**Results for iridium-doped crystals: substitution energy and distance to the site's neighbours**

We calculated the substitution energy and distance to the site's neighbours of 8 iridium-doped crystals. The calculations used PET-OMat-S and were run in UPET.

```
crystal     crystal structure                                                               defect  substitution energy (eV)  mean distance to neighbours (Å)
PtRu                   P4/mmm  Ir-doped, −1.6% biaxial strain in the (001) plane, cell of 32 atoms                       0.0                            2.733
AlCo2Si2                P-3m1                                           Ir-doped, cell of 45 atoms                       0.1                            2.562
Al6Co5Ru               P4/mmm                                           Ir-doped, cell of 24 atoms                      −0.7                            2.548
Ti2Pt2SiGe              P-4m2                                           Ir-doped, cell of 24 atoms                       0.2                            2.541
KPt2Se3                  R-3m                                           Ir-doped, cell of 24 atoms                       0.7                            2.531
SrTiO3       cubic perovskite                                           Ir-doped, cell of 40 atoms                       7.5                            2.001
MgTa2O6              P4_2/mnm                                           Ir-doped, cell of 36 atoms                       8.4                            1.993
Cs2PtC2                 P-3m1                                           Ir-doped, cell of 30 atoms                       1.6                            1.975
```

The highest substitution energy belongs to Ir-doped MgTa2O6, at 8.4 eV. The lowest belongs to Ir-doped Al6Co5Ru, at −0.7 eV. The distance to the site's neighbours and the substitution energy tend to move in opposite directions. A larger distance to the site's neighbours usually comes with a lower substitution energy.

Ir-doped PtRu and Ir-doped Al6Co5Ru go against this. Ir-doped PtRu has a larger distance to the site's neighbours (2.733 Å against 2.548 Å), yet its substitution energy is higher (0.0 eV against −0.7 eV). The mean substitution energy is 0.6 eV for the 4 crystals that contain platinum, and 3.8 eV for the others.

All defects here are neutral. The energies refer to exchange of atoms with the pure elements.